The table below lists the mean nearest-neighbour distance and density of 15 crystals of space group R3m that contain phosphorus, all calculated with PBEsol in VASP.

```json
[
  {"crystal": "BiP", "mean nearest-neighbour distance (Å)": 2.74, "density (g/cm³)": 8.03},
  {"crystal": "CdSnBiP", "mean nearest-neighbour distance (Å)": 2.61, "density (g/cm³)": 6.38},
  {"crystal": "Ga5Sb3AsP", "mean nearest-neighbour distance (Å)": 2.50, "density (g/cm³)": 5.31},
  {"crystal": "SbAs4P3", "mean nearest-neighbour distance (Å)": 2.46, "density (g/cm³)": 5.13},
  {"crystal": "Al2BiP", "mean nearest-neighbour distance (Å)": 2.47, "density (g/cm³)": 4.76},
  {"crystal": "Ga8SbAs2P5", "mean nearest-neighbour distance (Å)": 2.38, "density (g/cm³)": 4.71},
  {"crystal": "Al2In5Sb2P5", "mean nearest-neighbour distance (Å)": 2.51, "density (g/cm³)": 4.62},
  {"crystal": "Cd3Cu2P10", "mean nearest-neighbour distance (Å)": 2.27, "density (g/cm³)": 4.54},
  {"crystal": "In3BP4", "mean nearest-neighbour distance (Å)": 2.33, "density (g/cm³)": 4.54},
  {"crystal": "AlGa3P3N", "mean nearest-neighbour distance (Å)": 2.13, "density (g/cm³)": 4.06},
  {"crystal": "AlGaPN", "mean nearest-neighbour distance (Å)": 2.06, "density (g/cm³)": 3.90},
  {"crystal": "AlGa4P5", "mean nearest-neighbour distance (Å)": 2.36, "density (g/cm³)": 3.79},
  {"crystal": "Al7Sb2As4P", "mean nearest-neighbour distance (Å)": 2.47, "density (g/cm³)": 3.73},
  {"crystal": "Al3In2P4N", "mean nearest-neighbour distance (Å)": 2.28, "density (g/cm³)": 3.69},
  {"crystal": "GaB6P7", "mean nearest-neighbour distance (Å)": 1.98, "density (g/cm³)": 3.33}
]
```

BiP shows the highest density in this set, 8.03 g/cm³, and GaB6P7 the lowest, 3.33 g/cm³. The density and the mean nearest-neighbour distance broadly move together here, with a higher density typically paired with a larger mean nearest-neighbour distance. The tendency does not hold for Cd3Cu2P10 and Al7Sb2As4P. Although the density of Cd3Cu2P10 is higher (4.54 g/cm³ against 3.73 g/cm³), its mean nearest-neighbour distance is smaller than that of Al7Sb2As4P (2.27 Å against 2.47 Å).